## A survey of transverse speed of sound and minimum optical phonon frequency in crystals that contain oxygen

Listed below are 8 crystals that contain oxygen together with their transverse speed of sound and minimum optical phonon frequency, as calculated with SevenNet-l3i5 in SevenNet 0.13.0.

| crystal | structure | transverse speed of sound (km/s) | min. optical phonon at Γ (cm⁻¹) |
|---|---|---|---|
| LiBiO3 | R-3c | 2.785 | -151.7 |
| LaAs3O9 | C222_1 | 2.212 | 32.8 |
| RbZn2BO3F2 | R32 | 2.188 | 37.0 |
| In4CO4 | Cmc2_1 | 2.232 | 48.5 |
| Li4ZrS3O | Cmc2_1 | 2.639 | 71.4 |
| HfSiGe2O8 | P2 | 3.594 | 113.4 |
| Sc2TaNbO8 | P2 | 3.364 | 115.7 |
| YAlO3 | R3 | 3.952 | 157.9 |

The transverse speed of sound spans a range from 2.188 km/s for RbZn2BO3F2 to 3.952 km/s for YAlO3. As a rule, crystals with a higher transverse speed of sound also tend to have a higher minimum optical phonon frequency, though the tendency is not strict. A counterexample is provided by LiBiO3 and RbZn2BO3F2. With a transverse speed of sound of 2.785 km/s, LiBiO3 lies above RbZn2BO3F2 at 2.188 km/s, but its minimum optical phonon frequency, at -151.7 cm⁻¹, is lower than the 37.0 cm⁻¹ found for RbZn2BO3F2. By convention, imaginary phonon frequencies are reported as negative numbers, as in the table here. Any such entry means that the structure is not stable in the given form.